**Table of density and volume per atom for crystals of two elements**

For 8 crystals of two elements, the density and volume per atom were calculated with revPBE in SIESTA and are given in the table.

| crystal | structure | density (g/cm³) | volume per atom (Å³) |
|---|---|---|---|
| MnPt3 | Cu3Au type | 17.246 | 15.4 |
| CO2 | P4_12_12 | 3.070 | 7.9 |
| TiN | zinc blende | 4.163 | 12.3 |
| Al2Pt | P4/mmm | 7.616 | 18.1 |
| Ti2N | rutile | 4.803 | 12.6 |
| WO3 | ReO3 type | 6.806 | 14.1 |
| ZrO2 | rutile | 5.150 | 13.2 |
| TiH2 | I4/mmm | 3.767 | 7.3 |

- Of all entries, Al2Pt has the largest volume per atom, at 18.1 Å³, and TiH2 the smallest, at 7.3 Å³.
- As a rule, a higher density goes with a larger volume per atom, though not in every case.
- MnPt3 goes against this: its density is higher than that of Al2Pt (17.246 g/cm³ against 7.616 g/cm³), yet its volume per atom is smaller (15.4 Å³ against 18.1 Å³).
- Density is the mean atomic mass divided by the volume per atom. With mass in u and volume in Å³, multiplying by 1.6605 gives g/cm³.